## Maximum atomic spin moment and maximum gap near the Fermi level for a set of point defects in crystals that contain gallium

For 8 point defects in crystals that contain gallium, the table gives the maximum atomic spin moment and maximum gap near the Fermi level as obtained from HSE06 calculations carried out with VASP. Before these calculations, the structures were relaxed with a different method, r2SCAN.

| crystal | crystal structure | defect | max. spin moment of an atom (μB) | max. gap near the Fermi level (eV) |
|---|---|---|---|---|
| GaCuHg2Se4 | I-42m | Cu-on-Ga antisite, cell of 32 atoms | 0.00 | 0.31 |
| GaN | wurtzite | 25% Au | 0.04 | 0.35 |
| Al3GaP4 | Amm2 | P vacancy (next to 4 Al), cell of 31 atoms | 0.07 | 1.26 |
| SrAlGaS4 | P4/nbm | Sn-doped, cell of 28 atoms | 0.21 | 2.45 |
| GaIn5Se6 | – | In vacancy (site 4 of 5), sheet, cell of 35 atoms | 0.24 | 1.78 |
| LaGaS2O | Pbcm | As-doped, cell of 40 atoms | 0.30 | 1.59 |
| ScAl2GaO6 | Imm2 | P-doped, cell of 40 atoms | 0.31 | 1.77 |
| GaBN2 | P3m1 | B vacancy, cell of 35 atoms | 0.53 | 2.83 |

The maximum gap near the Fermi level ranges from 0.31 eV for the Cu-on-Ga antisite in GaCuHg2Se4 to 2.83 eV for the B vacancy in GaBN2. There is a general tendency in the table for the maximum atomic spin moment to be larger when the maximum gap near the Fermi level is larger. An exception is found in Sn-doped SrAlGaS4 and As-doped LaGaS2O, where the crystal with the larger maximum gap near the Fermi level, Sn-doped SrAlGaS4 (2.45 eV against 1.59 eV), has the smaller maximum atomic spin moment, 0.21 μB against 0.30 μB.